### Mean nearest-neighbour distance, formation energy and degree of spin polarisation near the Fermi level across crystals of four elements

For 10 crystals of four elements, the mean nearest-neighbour distance, formation energy and degree of spin polarisation near the Fermi level were calculated with PBEsol, using VASP. The results are collected in the table that follows.

```
crystal      structure  mean nearest-neighbour distance (Å)  formation energy (eV/atom)  degree of spin polarisation (%)
Mn2Cu2BiAs        P4mm                                2.589                      0.2377                               36
Co6PtRuC2       P4/mmm                                2.009                      0.2107                               19
Cd2Fe3Co3C2       P4mm                                2.052                      0.0767                               62
Mn4PbTe4Se         R3m                                2.670                      0.0443                               61
TiAl4Ag2Mo      P4/mmm                                2.699                     −0.0261                               16
MnFeNi3Pd3        P4mm                                2.513                     −0.0937                               37
KCrBiO3           Imm2                                2.050                     −1.2937                               39
SrRu2SnO6         Imm2                                2.053                     −1.4845                               32
MgZn2CuO4         P3m1                                1.957                     −1.5149                               43
NaTiTa2O6        Fm-3m                                2.138                     −2.3649                               61
```

The spread in degree of spin polarisation near the Fermi level is bounded by TiAl4Ag2Mo, at 16 %, and Cd2Fe3Co3C2, at 62 %. The degree of spin polarisation near the Fermi level does not appear to follow the formation energy in any recognisable way here.